## Notes on crystals that contain manganese: Fermi velocity and degree of spin polarisation near the Fermi level

The table lists 8 crystals that contain manganese with their Fermi velocity and degree of spin polarisation near the Fermi level. All values were calculated with revPBE in FLEUR. Each structure had first been relaxed with a different method, PBE.

```
crystal,mean Fermi velocity (×10⁵ m/s),degree of spin polarisation (%)
MnGa (P4/mmm),5.3,27.99
Mn2PdPt (P4/mmm),6.1,36.15
Mn2PdRh (P4/mmm),3.8,44.31
MnPdSb (half-Heusler),7.6,45.63
Mn2PdIr (P4/mmm),3.2,48.19
MnPtSb (half-Heusler),7.1,60.55
MnCo (CsCl type),3.3,84.43
MnNiSb (half-Heusler),7.9,93.14
```

- Of all entries, MnNiSb has the highest degree of spin polarisation near the Fermi level (93.14 %). At the other end stands MnGa, with 27.99 %.
- For these crystals, the Fermi velocity and the degree of spin polarisation near the Fermi level appear to be unrelated.
- In the series MnNiSb 93.14 %, MnPdSb 45.63 %, MnPtSb 60.55 %, one element is replaced by the next one down its group. The degree of spin polarisation near the Fermi level neither rises nor falls all the way.
- We may divide the table into two groups. The 4 crystals that contain palladium have a mean degree of spin polarisation near the Fermi level of 43.57 %. The others have one of 66.53 %.